Calculations with PBEsol in the unnamed plane-wave code provide the mean nearest-neighbour distance and work function of the 11 films that contain silicon compiled below.

\begin{tabular}{lrrrr}
\hline
crystal & crystal structure & film & mean nearest-neighbour distance (Å) & work function (eV) \\
\hline
TaSi3C4(11-20) & P3m1 & 4.7 Å & 1.85 & 4.476 \\
Si6GeC(11-20) & R3m & 7.4 Å & 2.17 & 4.942 \\
Ti2SiC(010) & Pmc2\_1 & 4.7 Å & 2.18 & 4.424 \\
Ni2SiGe(001) & P2\_1 & 9.2 Å & 2.29 & 4.610 \\
NiPtSi2(010) & Pmc2\_1 & 5.8 Å & 2.30 & 4.801 \\
YRu2Si2(100) & I4/mmm & 8.3 Å & 2.49 & 4.484 \\
W2SiGe(11-20) & P-6m2 & 6.3 Å & 2.50 & 4.463 \\
Sc2Pt3Si2(010) & – & 13 Å, Sc at the surface & 2.52 & 3.712 \\
TaSi2(11-20) & P6\_222 & 6.4 Å & 2.53 & 4.325 \\
SrSi2(001) & P4\_332 & 6.5 Å & 2.61 & 3.440 \\
BaSi(100) & Cmcm & 7.4 Å & 2.87 & 3.038 \\
\hline
\end{tabular}

Across the table, work function and mean nearest-neighbour distance tend to run in opposite directions: crystals with a larger work function mostly have a smaller mean nearest-neighbour distance. NiPtSi2(010) and TaSi3C4(11-20) depart from this tendency. NiPtSi2(010) has the larger work function (4.801 eV against 4.476 eV), yet its mean nearest-neighbour distance (2.30 Å) is larger than that of TaSi3C4(11-20) (1.85 Å). YRu2Si2(100) and Ti2SiC(010) do not follow the tendency either. The work function of YRu2Si2(100) (4.484 eV) is larger than that of Ti2SiC(010) (4.424 eV), and the mean nearest-neighbour distance of YRu2Si2(100) (2.49 Å) is nevertheless larger than that of Ti2SiC(010) (2.18 Å). With almost equal work function, 4.476 eV for TaSi3C4(11-20) and 4.463 eV for W2SiGe(11-20), the two crystals still differ markedly in mean nearest-neighbour distance, at 1.85 Å and 2.50 Å.